Calculated change in volume per atom and gap between filled and empty levels for hafnium-doped crystals that contain oxygen

I used Quantum ESPRESSO with PBE to calculate the change in volume per atom and gap between filled and empty levels of the 12 hafnium-doped crystals that contain oxygen in this table.

| crystal | crystal structure | defect | change in volume (%) | gap between filled and empty levels (eV) |
|---|---|---|---|---|
| SrZrO3 | Imma | Hf-doped, cell of 30 atoms | -0.22 | 3.6 |
| KLaTi2O6 | Amm2 | Hf-doped, cell of 30 atoms | 2.75 | 2.4 |
| BaTiO3 | R3m | Hf-doped, cell of 35 atoms | 1.37 | 2.6 |
| ZrTi3O8 | C222 | Hf-doped, cell of 36 atoms | 1.88 | 2.5 |
| BaZrO3 | cubic perovskite | Hf-doped, cell of 35 atoms | -0.22 | 3.2 |
| ZrTiO4 | I-4m2 | Hf-doped, cell of 30 atoms | -0.15 | 2.2 |
| TiVO3 | R3c | Hf-doped, cell of 40 atoms | 1.68 | 0.3 |
| SrSnO3 | cubic perovskite | Hf-doped, cell of 40 atoms | 0.36 | 1.7 |
| TaNbO5 | Pmm2 | Hf-doped, cell of 28 atoms | 1.23 | 0.0 |
| Y3ScO6 | R3 | Hf-doped, cell of 30 atoms | -0.90 | 0.0 |
| ScAlGa2O6 | R3 | Hf-doped, cell of 40 atoms | 2.15 | 0.0 |
| Li2NbBiO6 | R3 | Hf-doped, cell of 40 atoms | 0.70 | 0.0 |

I split the table: the 4 crystals that contain zirconium average 2.9 eV in gap between filled and empty levels, the remaining ones 0.9 eV. In this set, knowing the change in volume per atom of a crystal tells me little about its gap between filled and empty levels.